# Calculated surface energy, density of states near the Fermi level and work function: films with (10-10) faces that contain lead

Let me start with what is in the table: 7 films with (10-10) faces that contain lead and their surface energy, density of states near the Fermi level and work function, each value from a VASP calculation with PBEsol.

```
crystal	crystal structure	film	surface energy (J/m²)	DOS within 0.2 eV of the Fermi level (states/eV per atom)	work function (eV)
Pb(10-10)	hcp	17.9 Å	0.383	0.574	3.8
Mg2Pb(10-10)	CdI2 type	5.9 Å	0.577	0.345	3.5
Mg5Pb(10-10)	P-62m	19.3 Å	0.825	0.510	3.5
PtPb(10-10)	NiAs type	7.5 Å	0.828	0.662	4.0
CaCdPb(10-10)	P-62m	6.7 Å	0.849	0.657	3.4
RhPb(10-10)	P6/mmm	18.0 Å	1.055	0.576	4.1
La2CdPd4Pb(10-10)	P-3m1	8.1 Å	1.323	0.670	3.5
```

Nothing in the table has a surface energy above that of La2CdPd4Pb(10-10), 1.323 J/m², or below that of Pb(10-10), 0.383 J/m². As a rough rule in this table, a higher surface energy goes along with a higher density of states near the Fermi level, with some exceptions. Not every pair fits. With 1.055 J/m², RhPb(10-10) has a higher surface energy than PtPb(10-10) (0.828 J/m²), and still its density of states near the Fermi level of 0.576 states/eV per atom is lower than that of PtPb(10-10), 0.662 states/eV per atom. Similar surface energy doesn't mean similar density of states near the Fermi level, as Mg5Pb(10-10) (0.825 J/m²) and PtPb(10-10) (0.828 J/m²) show with a density of states near the Fermi level of 0.510 states/eV per atom and 0.662 states/eV per atom respectively.